### Density and mean nearest-neighbour distance of crystals that contain scandium: calculated values

For 16 crystals that contain scandium, the density and mean nearest-neighbour distance were calculated with UPET 0.3.1 at the PET-OMAD-S level. The results are given in the table. The column for the mean atomic mass is given by the formula and does not depend on the calculations.

```
crystal                density (g/cm³)  mean atomic mass (u)  mean nearest-neighbour distance (Å)
ScZnAlO4 (R3m)                    4.44                  28.8                                 1.93
YSc6AlN8 (C2/m)                   4.59                  31.1                                 2.17
ScAlGa2N4 (P-42m)                 4.69                  33.4                                 1.94
Sc5GaN6 (C2/m)                    4.82                  31.5                                 2.20
YSc2AlN4 (R3m)                    4.86                  32.7                                 2.21
Lu2Sc2Si3 (P-6m2)                 5.04                  74.9                                 2.61
Y2ScAlN4 (Cmmm)                   5.13                  38.2                                 2.22
Sc2InBN4 (R-3m)                   5.61                  33.9                                 2.13
Sc4Te3Se3 (Pm)                    5.76                  80.0                                 2.80
Sc4ZnGa2Ru (R-3m)                 5.77                  60.7                                 2.78
Sc3GaInN5 (I4mm)                  5.78                  38.9                                 2.16
YSc2InN4 (Cmme)                   5.89                  43.7                                 2.26
Sc2Ta2Al3GaSi4 (C2)               6.19                  59.6                                 2.66
YSc2In2N5 (I4/mmm)                6.40                  47.8                                 2.24
ScAuSi (half-Heusler)             7.82                  90.0                                 2.65
ScAu4 (I4/m)                     16.11                 166.6                                 2.85
```

Of all entries, ScAu4 has the largest mean nearest-neighbour distance and ScZnAlO4 the smallest, with 2.85 Å and 1.93 Å respectively. The mean atomic mass and the mean nearest-neighbour distance are found to rise together in most cases. A departure from this tendency is seen for ScAlGa2N4 and YSc6AlN8. Although the mean atomic mass of ScAlGa2N4 (33.4 u) is higher than that of YSc6AlN8 (31.1 u), its mean nearest-neighbour distance is smaller, at 1.94 Å against 2.17 Å.